The table below covers 8 crystals of space group R3m. The effective hole mass, maximum zone-centre phonon frequency without LO shift and static permittivity in it were calculated with r2SCAN, using the unnamed plane-wave code.

| crystal | hole mass (mₑ) | max. phonon at Γ, no LO shift (cm⁻¹) | static relative permittivity |
|---|---|---|---|
| ZnTe | 0.276 | 198 | 10 |
| Al3In2AsP4 | 0.289 | 465 | 11 |
| ZnAlAsS | 0.305 | 410 | 10 |
| AlGa3InP5 | 0.309 | 459 | 11 |
| Al3Ga2AsP4 | 0.330 | 473 | 10 |
| Zn3CdSe2S2 | 0.331 | 334 | 9 |
| GeC | 0.431 | 787 | 11 |
| TiSiC2 | 1.371 | 767 | 18 |

Among these crystals, TiSiC2 has the largest effective hole mass, 1.371 mₑ, while ZnTe has the smallest, 0.276 mₑ. There's a tendency here. Where the effective hole mass is larger, the maximum zone-centre phonon frequency without LO shift is usually higher as well. Against the trend, Zn3CdSe2S2 has a larger effective hole mass than Al3In2AsP4, 0.331 mₑ against 0.289 mₑ, and a maximum zone-centre phonon frequency without LO shift that is lower, 334 cm⁻¹ against 465 cm⁻¹.